**Worked example on crystals of space group P-4m2: band gap, density and volume per atom**

We calculated the band gap, density and volume per atom for 15 crystals of space group P-4m2 with PBEsol in Quantum ESPRESSO 7.5. The results are given in the table. We obtained the mean atomic mass from the formula of each crystal, not from the calculations.

| crystal | band gap (eV) | density (g/cm³) | mean atomic mass (u) | volume per atom (Å³) |
|---|---|---|---|---|
| NbAlO4 | 2.25 | 5.23 | 31 | 9.7 |
| VFeN2 | 0.00 | 5.70 | 34 | 9.8 |
| AlGa2SbN4 | 0.00 | 5.66 | 43 | 12.6 |
| Al3CuP2Se2 | 0.86 | 3.63 | 46 | 20.8 |
| HfVO4 | 0.00 | 8.14 | 49 | 10.0 |
| HfNbO4 | 0.00 | 8.78 | 56 | 10.6 |
| Zr3HfS8 | 0.75 | 4.92 | 59 | 19.9 |
| CsZrCuN2 | 0.50 | 5.44 | 63 | 19.3 |
| Ga3CuP2Te2 | 0.26 | 5.26 | 74 | 23.3 |
| FeCo3Ni3Pt | 0.00 | 11.24 | 75 | 11.2 |
| Cu2IBr | 0.72 | 5.81 | 83 | 23.9 |
| Zn6Te5S | 1.12 | 5.58 | 89 | 26.3 |
| Cd6Te5S | 0.54 | 5.71 | 112 | 32.6 |
| GeSnPb2 | 0.00 | 7.25 | 151 | 34.7 |
| Hg6Te5S | 0.00 | 7.83 | 156 | 33.1 |

- At one end of the range stood GeSnPb2, with a volume per atom of 34.7 Å³, the largest volume per atom in the table. At the other end stood NbAlO4, with 9.7 Å³.
- On the whole, the volume per atom was larger where the mean atomic mass was higher.
- Comparing FeCo3Ni3Pt with Al3CuP2Se2 gave a counterexample. The mean atomic mass of FeCo3Ni3Pt, 75 u, was higher than that of Al3CuP2Se2, 46 u, whereas its volume per atom, 11.2 Å³, was smaller than the 20.8 Å³ found for Al3CuP2Se2.

As is usual for PBEsol, the calculated band gaps were likely smaller than measured ones.